Calculations with PBE in FLEUR provided the effective electron mass, effective hole mass and band gap for the 10 crystals that contain sulfur in the following table. Structural relaxation preceded the calculations and was done with PBEsol. The column of mean atomic mass derives from the chemical formula rather than from the calculations.

| crystal | structure | electron mass (mₑ) | hole mass (mₑ) | mean atomic mass (u) | band gap (eV) |
|---|---|---|---|---|---|
| CsLuS2 | R-3m | 0.4 | 0.5 | 93.0 | 1.99 |
| MgS | rock salt | 0.3 | 0.5 | 28.2 | 2.82 |
| LuAgS2 | I4_1/amd | 0.3 | 0.5 | 86.7 | 0.72 |
| Zr2SN2 | P6_3/mmc | 0.4 | 0.5 | 48.5 | 0.61 |
| ScAgS2 | R3m | 0.7 | 0.4 | 54.2 | 1.10 |
| Mg2SeS | R-3m | 0.3 | 0.4 | 39.9 | 2.00 |
| Hg2PbSeS2 | I-4m2 | 0.3 | 0.4 | 125.2 | 0.54 |
| MgHgS2 | P-4m2 | 0.2 | 0.4 | 72.3 | 1.18 |
| Cd3Se2S | I-4m2 | 0.1 | 0.2 | 87.9 | 0.73 |
| AgAuS | Cmcm | 0.1 | 0.1 | 112.3 | 0.41 |

Crystals with a higher mean atomic mass mostly have a smaller band gap. This does not hold for CsLuS2 and Zr2SN2. The mean atomic mass of CsLuS2 is higher (93.0 u against 48.5 u), while its band gap is larger (1.99 eV against 0.61 eV).